Mean nearest-neighbour distances for a set of crystals of space group P4/mmm

Listed below are the mean nearest-neighbour distances of 9 crystals of space group P4/mmm, as calculated with EAM in LAMMPS 22 Jul 2025. No calculation is needed for the mean atomic mass, which follows from the formula alone.

| crystal | mean atomic mass (u) | mean nearest-neighbour distance (Å) |
|---|---|---|
| PdPt3 | 172.9 | 2.7508 |
| CuAu3 | 163.6 | 2.7212 |
| FeNi2Pt3 | 126.4 | 2.5930 |
| Fe2NiPt | 91.4 | 2.5339 |
| Ni6PdPt | 81.7 | 2.5360 |
| Fe4CoPd5 | 81.4 | 2.6466 |
| CoCu | 61.2 | 2.5161 |
| AlCu3 | 54.4 | 2.5685 |
| TiTaAl6 | 48.8 | 2.8327 |

Knowing the mean atomic mass of a crystal here says little about its mean nearest-neighbour distance. The largest mean nearest-neighbour distance in the table belongs to TiTaAl6, at 2.8327 Å, and the smallest to CoCu, at 2.5161 Å.